## Maximum gap near the Fermi level, maximum atomic spin moment, outward shift of the neighbours and defect formation energy across point defects in crystals that contain lithium

Listed are 7 point defects in crystals that contain lithium with their maximum gap near the Fermi level, maximum atomic spin moment, outward shift of the neighbours and defect formation energy, as calculated with PBEsol in Quantum ESPRESSO 7.5.

\begin{tabular}{lrrrrrr}
\hline
crystal & crystal structure & defect & max. gap near the Fermi level (eV) & max. spin moment of an atom (μB) & mean outward shift of neighbours (Å) & defect formation energy (eV) \\
\hline
NaLiNb2O6 & R3 & Li-on-Nb antisite (site 1 of 2), cell of 40 atoms & 2.1 & 0.66 & 0.101 & 12.25 \\
LiTi2InO6 & R3 & In vacancy, cell of 39 atoms & 3.1 & 0.37 & 0.148 & 8.70 \\
Li2NbSbO6 & R-3 & Li vacancy, cell of 39 atoms & 2.8 & 0.10 & 0.102 & 5.13 \\
LiTaO3 & R3c & Li vacancy, cell of 39 atoms & 3.5 & 0.11 & 0.106 & 5.13 \\
Li3ClO & Pm-3m & Cl vacancy, cell of 39 atoms & 2.4 & 0.01 & -0.010 & 4.46 \\
CaLiN & Pnma & Ca vacancy, cell of 23 atoms & 1.4 & 0.35 & -0.367 & 4.40 \\
Li3N & P6/mmm & Li vacancy (2-fold site), cell of 31 atoms & 1.0 & 0.30 & 0.054 & 2.31 \\
\hline
\end{tabular}

The highest defect formation energy is found for the Li-on-Nb antisite in NaLiNb2O6 and the lowest defect formation energy for the Li vacancy in Li3N, at 12.25 eV and 2.31 eV. Where the defect formation energy is higher, the outward shift of the neighbours is mostly larger as well. An exception: the defect formation energy of the Li-on-Nb antisite in NaLiNb2O6 is higher than that of the Li vacancy in LiTaO3 (12.25 eV against 5.13 eV), whereas its outward shift of the neighbours is smaller (0.101 Å against 0.106 Å). Similar defect formation energy does not mean similar outward shift of the neighbours: the Cl vacancy in Li3ClO and the Ca vacancy in CaLiN have 4.46 eV and 4.40 eV, but -0.010 Å and -0.367 Å.